**Calculated maximum atomic spin moment, outward shift of the neighbours and maximum shift of a host atom of rubidium vacancies**

The table lists 9 rubidium vacancies with their maximum atomic spin moment, outward shift of the neighbours and maximum shift of a host atom. All values were calculated with PBEsol in VASP.

```
crystal     crystal structure                        defect  max. spin moment of an atom (μB)  mean outward shift of neighbours (Å)  max. shift of a host atom (Å)
CsRbSnBr6               F-43m  Rb vacancy, cell of 35 atoms                               0.0                                  0.08                          0.077
Rb2PbCl6                Fm-3m  Rb vacancy, cell of 35 atoms                               0.0                                  0.09                          0.086
CsRbSnCl6               F-43m  Rb vacancy, cell of 35 atoms                               0.0                                  0.09                          0.090
RbH                 rock salt  Rb vacancy, cell of 31 atoms                               0.0                                  0.21                          0.208
Rb2CaZnF6              P4/mmm  Rb vacancy, cell of 29 atoms                               0.1                                  0.11                          0.210
Rb2PtCl6                Fm-3m  Rb vacancy, cell of 35 atoms                               0.1                                  0.04                          0.049
RbNiCl3              P6_3/mmc  Rb vacancy, cell of 29 atoms                               1.3                                  0.04                          0.063
Rb2AgMoCl6              Fm-3m  Rb vacancy, cell of 29 atoms                               2.2                                  0.07                          0.123
RbVBr3               P6_3/mmc  Rb vacancy, cell of 29 atoms                               2.5                                  0.03                          0.070
```

In most cases, a crystal with a larger maximum shift of a host atom also has a larger outward shift of the neighbours. This is a tendency, not a law. Among the departures from this tendency is the Rb vacancy in Rb2AgMoCl6. Its maximum shift of a host atom of 0.123 Å exceeds the 0.086 Å of the Rb vacancy in Rb2PbCl6, whereas its outward shift of the neighbours (0.07 Å) is smaller than the 0.09 Å found for the Rb vacancy in Rb2PbCl6.